**Calculated minimum direct gap and mean nearest-neighbour distance of single layers**

The table lists minimum direct gap and mean nearest-neighbour distance for 10 single layers, calculated with PBE in GPAW.

| crystal | minimum direct gap (eV) | mean nearest-neighbour distance (Å) |
|---|---|---|
| SrBi2O4 | 2.993 | 2.1429 |
| CdPbO2 | 2.711 | 2.2502 |
| ZnHgCl4 | 2.627 | 2.5245 |
| Ga6Se5S | 1.972 | 2.4554 |
| WMoTe2S2 | 1.434 | 2.5410 |
| HfSn3SeS7 | 0.712 | 2.5782 |
| GaSnSbSe4 | 0.649 | 2.7915 |
| TaNbIn2P4Br4 | 0.445 | 2.5448 |
| TaNbIn2P4Cl4 | 0.432 | 2.4904 |
| TaNbIn2P4I4 | 0.368 | 2.6280 |

SrBi2O4 has the largest minimum direct gap in the table, 2.993 eV, and TaNbIn2P4I4 the smallest, 0.368 eV. A smaller mean nearest-neighbour distance is mostly found in crystals whose minimum direct gap is larger. Compare HfSn3SeS7 and TaNbIn2P4Cl4: the minimum direct gap is larger for HfSn3SeS7 (0.712 eV, against 0.432 eV), but the mean nearest-neighbour distance is larger (2.5782 Å, against 2.4904 Å). Split by whether they contain indium, the crystals give mean minimum direct gap values of 0.415 eV (3 crystals) and 1.871 eV (the rest).